Results: densities of states near the Fermi level for crystals that contain copper

I used the unnamed code with r2SCAN+rVV10 to calculate the densities of states near the Fermi level of the 13 crystals that contain copper in this table. Structure relaxation was done earlier, with r2SCAN. The mean atomic mass in the table is not a calculated result. It follows from the formula.

| crystal | DOS within 0.2 eV of the Fermi level (states/eV per atom) | mean atomic mass (u) |
|---|---|---|
| TaCoCu (Imma) | 1.150 | 101 |
| TiCoCu (Imma) | 0.870 | 57 |
| Zn2Ni5Cu (I4/mmm) | 0.771 | 61 |
| Al2Ni5Cu (I4/mmm) | 0.715 | 51 |
| TiAl2NiCu4 (Pmmm) | 0.554 | 52 |
| In4Cu (I4/mmm) | 0.421 | 105 |
| Al3NiCuRu (P4mm) | 0.367 | 51 |
| Al3NiCuPt (P4mm) | 0.284 | 66 |
| GaCu4Ag2Sn (Amm2) | 0.253 | 82 |
| AlCuAg (C2/m) | 0.228 | 66 |
| AlCuAg (Imm2) | 0.209 | 66 |
| Al3NiCuIr (P4mm) | 0.206 | 66 |
| Al6Ni2CuPt (P3m1) | 0.202 | 54 |

Of all entries, TaCoCu comes out with the highest density of states near the Fermi level (1.150 states/eV per atom). The lowest density of states near the Fermi level is that of Al6Ni2CuPt, at 0.202 states/eV per atom. There is no clear tendency linking density of states near the Fermi level and mean atomic mass among these entries. The 8 crystals that contain aluminium have a mean density of states near the Fermi level of 0.346 states/eV per atom, the others one of 0.693 states/eV per atom.

These are calculated results only. They do not show whether all the crystals can be made, and some have never existed except on paper.